Here you find 6 films with (11-20) faces that contain copper with their surface energy and mean nearest-neighbour distance, all calculated with MACE-MPA-0 using MACE.

| crystal | crystal structure | film | surface energy (J/m²) | mean nearest-neighbour distance (Å) |
|---|---|---|---|---|
| SrCuSb(11-20) | P6_3/mmc | 6.7 Å | 0.78 | 2.793 |
| CaCuSb(11-20) | P6_3/mmc | 4.4 Å | 0.80 | 2.662 |
| In2NiCu2Au(11-20) | P3m1 | 4.4 Å | 0.67 | 2.604 |
| CuPt(11-20) | R-3m | 4.1 Å | 1.85 | 2.594 |
| CoCuPt(11-20) | P3m1 | 4.0 Å | 1.86 | 2.442 |
| NiCu(11-20) | R-3m | 4.9 Å | 1.99 | 2.434 |

- No crystal in the table has a surface energy above that of NiCu(11-20) (1.99 J/m²) or below that of In2NiCu2Au(11-20) (0.67 J/m²).
- A higher surface energy tends to come with a smaller mean nearest-neighbour distance here, although the pattern is not strict.
- There are exceptions, such as SrCuSb(11-20) and In2NiCu2Au(11-20): SrCuSb(11-20) has the higher surface energy (0.78 J/m² against 0.67 J/m²), yet its mean nearest-neighbour distance is larger (2.793 Å against 2.604 Å).